Listed below are 13 crystals of space group Cm together with their band gaps, as calculated with G0W0@PBE in VASP 6.6.1. The crystal structures had been relaxed beforehand with PBE. The mean atomic mass column needs no calculation, since it is fixed by the formula of each crystal.

| crystal | mean atomic mass (u) | band gap (eV) |
|---|---|---|
| Y2HfTiO7 | 46.92 | 6.041 |
| NaZrTiBiO6 | 46.71 | 4.628 |
| YScGa4N6 | 41.40 | 3.552 |
| YAlGaN3 | 37.94 | 3.499 |
| InB2N3 | 29.74 | 3.476 |
| Na2Bi2TeS3 | 85.97 | 1.708 |
| Tl3AsSeS2 | 118.74 | 1.690 |
| Ga3InP4 | 55.99 | 1.674 |
| SrCaSnPbO6 | 54.96 | 1.659 |
| AlIn2BN4 | 40.43 | 1.169 |
| Zn3CdO4 | 46.57 | 1.052 |
| GaIn2BN4 | 45.78 | 0.862 |
| GeSnTe2 | 111.63 | 0.610 |

Knowing the mean atomic mass of a crystal here tells us little about its band gap, since the two do not appear to be related in any clear way. With a mean atomic mass of 46.71 u for NaZrTiBiO6 and 46.57 u for Zn3CdO4, the two crystals are close in this respect, but their band gap values of 4.628 eV and 1.052 eV are clearly apart.

The band gap spans a range from 0.610 eV for GeSnTe2 to 6.041 eV for Y2HfTiO7. The 3 crystals that contain yttrium have a mean band gap of 4.364 eV, the others one of 1.853 eV.